Listed below are 11 hafnium-doped crystals that contain oxygen together with their distance to the site's neighbours and change in volume per atom, as obtained from calculations with PET-OMat-S in UPET 0.3.1.

| crystal | crystal structure | defect | mean distance to neighbours (Å) | change in volume (%) |
|---|---|---|---|---|
| BaSb2O6 | P-31m | Hf-doped, cell of 27 atoms | 2.100 | 0.638 |
| LiNbO3 | R3c | Hf-doped, cell of 40 atoms | 2.037 | 1.288 |
| NbMnO4 | Cmmm | Hf-doped, cell of 24 atoms | 2.068 | 1.253 |
| ZrSiO4 | I4_1/a | Hf-doped, cell of 24 atoms | 2.208 | -0.498 |
| Y3TaO7 | Cmcm | Hf-doped, cell of 44 atoms | 2.071 | 0.543 |
| ZrO2 | P4_2/nmc | Hf-doped, cell of 24 atoms | 2.061 | -0.348 |
| ZrCdO3 | R3c | Hf-doped, cell of 30 atoms | 2.107 | -0.372 |
| NbVO5 | Cm | Hf-doped, cell of 28 atoms | 2.075 | -0.548 |
| ScBiO3 | R3c | Hf-doped, cell of 30 atoms | 2.106 | 0.277 |
| Ba3V2O8 | R-3m | Hf-doped, cell of 26 atoms | 1.945 | 3.789 |
| TaCrO4 | Cmmm | Hf-doped, −3% biaxial strain in the (001) plane, cell of 24 atoms | 2.055 | 0.483 |

- Of all crystals listed, Hf-doped ZrSiO4 shows the largest distance to the site's neighbours (2.208 Å). At the other end of the range stands Hf-doped Ba3V2O8, with 1.945 Å.
- Ordering the crystals by change in volume per atom shows that the distance to the site's neighbours mostly runs the other way. Those with a larger change in volume per atom usually have a smaller distance to the site's neighbours.
- A counterexample is provided by Hf-doped BaSb2O6 and Hf-doped ZrO2. The former has the larger change in volume per atom, 0.638 % as opposed to -0.348 %, but the larger distance to the site's neighbours, 2.100 Å as opposed to 2.061 Å.
- Averaged over the 3 crystals that contain zirconium, the distance to the site's neighbours is 2.125 Å. The average for the other crystals is 2.057 Å.